**Crystals of space group Imma that contain oxygen and their calculated formation energy and volume per atom**

For 10 crystals of space group Imma that contain oxygen, we calculated the formation energy and volume per atom with MACE-MPA-0+D3(BJ), using MACE. The results are collected in the table below.

| crystal | formation energy (eV/atom) | volume per atom (Å³) |
|---|---|---|
| LaAlO3 | -3.583 | 10.94 |
| LaYI2O2 | -3.062 | 24.71 |
| SiO2 | -2.961 | 18.67 |
| LaGaO3 | -2.948 | 11.90 |
| ScZnAlO4 | -2.920 | 10.81 |
| ZnAlGaO4 | -2.410 | 10.10 |
| ZnAlInO4 | -2.213 | 11.30 |
| Ca3SiO | -1.633 | 20.74 |
| SnO2 | -1.566 | 21.84 |
| CdSnO2 | -1.196 | 17.14 |

The volume per atom does not follow the formation energy in any evident way here.